The table below lists distance to the site's neighbours, maximum gap near the Fermi level and change in volume per atom for 13 point defects in crystals that contain tungsten, calculated with PBE+D3(BJ) in GPAW.

| crystal | crystal structure | defect | mean distance to neighbours (Å) | max. gap near the Fermi level (eV) | change in volume (%) |
|---|---|---|---|---|---|
| WMo3TeSe7 | Cm | S-doped, cell of 24 atoms | 2.409 | 0.693 | -0.7 |
| WMo3S8 | P-6m2 | 4.17% Br | 2.632 | 0.290 | 0.7 |
| WSeS | P-6m2 | Cl-doped, cell of 24 atoms | 2.534 | 0.529 | 0.3 |
| WMoSe4 | P-6m2 | 6.25% Cl | 2.499 | 0.561 | -0.8 |
| WS2 | R3m | 25% V | 2.357 | 0.684 | -2.4 |
| W2SeS3 | R3m | Cl-doped, cell of 24 atoms | 2.537 | 0.523 | 0.2 |
| WMo3Se2S6 | Pmm2 | Br-doped, cell of 24 atoms | 2.607 | 0.524 | 0.0 |
| WMoSeS3 | P3m1 | 3.7% P | 2.436 | 0.544 | -0.5 |
| WMoTe2S2 | P3m1 | Bi-doped, cell of 24 atoms | 2.861 | 0.307 | 4.2 |
| WMoSe2S2 | P3m1 | I-doped, cell of 24 atoms | 2.789 | 0.340 | 1.9 |
| WSe2 | P6_3/mmc | 25% Br, +1% biaxial strain in the (0001) plane | 2.712 | 0.310 | 3.0 |
| W4SeS7 | Pm | 14.3% P | 2.424 | 0.374 | -1.5 |
| WMoTe2Se2 | P-6m2 | Bi-doped, cell of 24 atoms | 2.814 | 0.478 | 1.0 |

At the top of the maximum gap near the Fermi level range is S-doped WMo3TeSe7 with 0.693 eV. At the bottom is WMo3S8 with 4.17% Br with 0.290 eV. Distance to the site's neighbours and maximum gap near the Fermi level tend to move in opposite directions: where distance to the site's neighbours is larger, maximum gap near the Fermi level is usually smaller.

An exception: Cl-doped WSeS has a distance to the site's neighbours of 2.534 Å against 2.424 Å for W4SeS7 with 14.3% P, so the larger value, but a maximum gap near the Fermi level of 0.529 eV against 0.374 eV, which is larger. The distance to the site's neighbours of S-doped WMo3TeSe7 is 2.409 Å, close to 2.424 Å for W4SeS7 with 14.3% P. Their maximum gap near the Fermi level values, 0.693 eV and 0.374 eV, are clearly apart.